Calculated maximum shift of a host atom and gap between filled and empty levels for point defects in crystals that contain carbon

Each row of the table is one of 13 point defects in crystals that contain carbon. The columns hold maximum shift of a host atom and gap between filled and empty levels. These were obtained from calculations with PBEsol in GPAW.

```
crystal   crystal structure                                             defect  max. shift of a host atom (Å)  gap between filled and empty levels (eV)
C                      C2/m          C vacancy (site 4 of 4), cell of 31 atoms                           0.28                                      0.13
In2CS                   R3m                   O interstitial, cell of 29 atoms                           0.90                                      0.05
SiSn3C4               P-43m                   H interstitial, cell of 33 atoms                           0.16                                      0.00
Y6AlGaC2              Fm-3m                        Y vacancy, cell of 29 atoms                           0.14                                      0.00
HfSiC2                  R3m                  Si interstitial, cell of 29 atoms                           0.23                                      0.00
Si4SnC5                 I-4                Sn-on-Si antisite, cell of 30 atoms                           0.21                                      1.49
Si5PbC6                  Pm          C vacancy (site 1 of 6), cell of 23 atoms                           0.51                                      0.00
Si2PbC3              P6_3mc         C vacancy (next to 4 Si), cell of 35 atoms                           0.24                                      0.00
Si5C3                 P-43m  C-on-Si antisite (next to 4 Si), cell of 32 atoms                           0.26                                      0.00
Si5SnC6                P3m1          C vacancy (site 4 of 6), cell of 47 atoms                           0.15                                      0.00
Si15C                  Amm2        Si vacancy (site 8 of 11), cell of 31 atoms                           0.52                                      0.00
Si3C5                 P-43m          C vacancy (next to 1 C), cell of 31 atoms                           0.44                                      0.00
GeC                   P-6m2                 C-on-Ge antisite, cell of 36 atoms                           0.29                                      0.30
```

Knowing the maximum shift of a host atom of a crystal in this table says little about its gap between filled and empty levels.